Effective electron mass and lattice parameter a across crystals of space group I-42d

For 9 crystals of space group I-42d, effective electron mass and lattice parameter a were calculated with HSE06 using the unnamed code. The results are tabulated below.

```
crystal  electron mass (mₑ)   a (Å)
InAuS2                0.066  5.8031
GaCuTe2               0.100  6.0638
AgAsN2                0.230  5.0582
NaInS2                0.296  6.3950
CdSiP2                0.330  5.6936
SiS2                  0.509  5.5940
GeSe2                 0.665  6.0093
GeS2                  0.738  5.7317
ScCuSe2               0.933  5.7585
```

The effective electron mass ranges from 0.066 mₑ for InAuS2 to 0.933 mₑ for ScCuSe2. There is no evident relation between the effective electron mass and the lattice parameter a among the crystals listed.